**Results for point defects in crystals that contain aluminium: outward shift of the neighbours and maximum shift of a host atom**

For 18 point defects in crystals that contain aluminium, the outward shift of the neighbours and maximum shift of a host atom were computed at the r2SCAN level with the unnamed plane-wave code. The table gives the results.

<table>
<tr><th>crystal</th><th>crystal structure</th><th>defect</th><th>mean outward shift of neighbours (Å)</th><th>max. shift of a host atom (Å)</th></tr>
<tr><td>MgAl2Cu</td><td>Cmcm</td><td>Mg-on-Cu antisite, cell of 32 atoms</td><td>0.152</td><td>0.20</td></tr>
<tr><td>Ti3Al8W</td><td>Amm2</td><td>Al-on-Ti antisite (site 3 of 3), cell of 36 atoms</td><td>−0.015</td><td>0.09</td></tr>
<tr><td>AlGaCu2S4</td><td>I-4</td><td>Cu-on-Al antisite, cell of 32 atoms</td><td>0.002</td><td>0.09</td></tr>
<tr><td>Al7As5P2</td><td>R3m</td><td>P vacancy (site 1 of 2), cell of 55 atoms</td><td>−0.145</td><td>0.48</td></tr>
<tr><td>AlP</td><td>NiAs type</td><td>P-on-Al antisite, cell of 72 atoms</td><td>−0.045</td><td>0.05</td></tr>
<tr><td>Ga3AlN4</td><td>P3m1</td><td>Ga vacancy (site 2 of 3), cell of 31 atoms</td><td>0.186</td><td>0.24</td></tr>
<tr><td>Al5GaAs3N3</td><td>P3m1</td><td>Al-on-As antisite (next to 1 Al and 3 Ga), cell of 48 atoms</td><td>0.043</td><td>0.20</td></tr>
<tr><td>Al3Ni</td><td>Cmmm</td><td>Al vacancy (next to 8 Al and 4 Ni), cell of 31 atoms</td><td>−0.154</td><td>1.51</td></tr>
<tr><td>Al4Cu9</td><td>P-43m</td><td>Al vacancy (11-fold site), cell of 51 atoms</td><td>−0.090</td><td>0.27</td></tr>
<tr><td>La3AlO</td><td>Pm-3m</td><td>Al-on-La antisite, cell of 40 atoms</td><td>−0.027</td><td>0.41</td></tr>
<tr><td>GaAlP2</td><td>I-42d</td><td>P-on-Ga antisite, cell of 32 atoms</td><td>0.023</td><td>0.04</td></tr>
<tr><td>ScAl2InO6</td><td>R3</td><td>Al-on-Sc antisite, cell of 40 atoms</td><td>−0.123</td><td>0.19</td></tr>
<tr><td>AlIn2As3</td><td>P3m1</td><td>As vacancy (next to 1 Al and 3 In), cell of 23 atoms</td><td>−0.188</td><td>0.33</td></tr>
<tr><td>Zr6Al2Fe</td><td>P-62m</td><td>Al vacancy, cell of 26 atoms</td><td>−0.038</td><td>0.27</td></tr>
<tr><td>LiAlNi4Se8</td><td>F-43m</td><td>Se vacancy (next to 1 Al and 3 Ni), cell of 27 atoms</td><td>0.579</td><td>1.75</td></tr>
<tr><td>SrAl2</td><td>cubic Laves</td><td>Al vacancy, cell of 47 atoms</td><td>0.116</td><td>0.14</td></tr>
<tr><td>TiTaAl2</td><td>C2/m</td><td>Ta-on-Al antisite (next to 4 Al, 4 Ta and 4 Ti), cell of 36 atoms</td><td>−0.005</td><td>0.06</td></tr>
<tr><td>Lu2AlGaB8</td><td>Amm2</td><td>Ga-on-B antisite (site 2 of 5), cell of 24 atoms</td><td>0.211</td><td>0.26</td></tr>
</table>

The outward shift of the neighbours spans from −0.188 Å for the As vacancy in AlIn2As3 to 0.579 Å for the Se vacancy in LiAlNi4Se8. We find no clear link between the outward shift of the neighbours and the maximum shift of a host atom for this set of crystals.